The table lists the calculated outward shift of the neighbours, maximum shift of a host atom, maximum gap near the Fermi level and defect formation energy of 10 germanium vacancies in crystals that contain nitrogen. All values were obtained with r2SCAN in VASP.

```
crystal       crystal structure                                      defect  mean outward shift of neighbours (Å)  max. shift of a host atom (Å)  max. gap near the Fermi level (eV)  defect formation energy (eV)
Ge2SiN4                   I-42d                Ge vacancy, cell of 27 atoms                                 0.062                          0.107                                 1.5                         8.074
ZnGeN2                      R3m                Ge vacancy, cell of 27 atoms                                 0.304                          0.431                                 0.8                         4.605
Si3Ge3N8                     P3  Ge vacancy (site 1 of 2), cell of 27 atoms                                 0.110                          0.238                                 2.2                         9.316
Ge5SnN8                      Pm  Ge vacancy (site 4 of 5), cell of 27 atoms                                 0.084                          0.391                                 0.5                         8.890
Ge3N4                     Fd-3m  Ge vacancy (4-fold site), cell of 27 atoms                                 0.273                          0.285                                 1.6                         8.510
Si5Ge7N16                    P1  Ge vacancy (site 6 of 7), cell of 27 atoms                                 0.338                          0.791                                 3.1                         9.060
HfSi2Ge2SnN8                 P1  Ge vacancy (site 1 of 2), cell of 27 atoms                                 0.369                          0.935                                 0.9                         6.459
Si3Ge2SnN8                   Pm  Ge vacancy (site 2 of 2), cell of 27 atoms                                 0.204                          0.414                                 1.4                         8.869
Si2GeN4                  P2_1/m                Ge vacancy, cell of 27 atoms                                 0.081                          0.213                                 2.4                         9.196
SiGe5N8                     I-4  Ge vacancy (site 2 of 2), cell of 27 atoms                                -0.004                          0.080                                 1.1                         8.034
```

The maximum gaps near the Fermi level and defect formation energies in the table are broadly correlated: crystals with a larger maximum gap near the Fermi level mostly show a higher defect formation energy. An exception to this trend is the Ge vacancy in Ge2SiN4: its maximum gap near the Fermi level is larger than that of the Ge vacancy in Ge5SnN8 (1.5 eV vs 0.5 eV), yet its defect formation energy is lower (8.074 eV vs 8.890 eV).

With 3.1 eV, the Ge vacancy in Si5Ge7N16 has the largest maximum gap near the Fermi level of all crystals in the table, whereas the maximum gap near the Fermi level of the Ge vacancy in Ge5SnN8 is smallest, at 0.5 eV. The 3 crystals that contain tin have a mean maximum gap near the Fermi level of 0.9 eV, whereas the mean for the remaining crystals is 1.8 eV.

The defects are neutral, and their energies refer to atoms exchanged with the pure elements.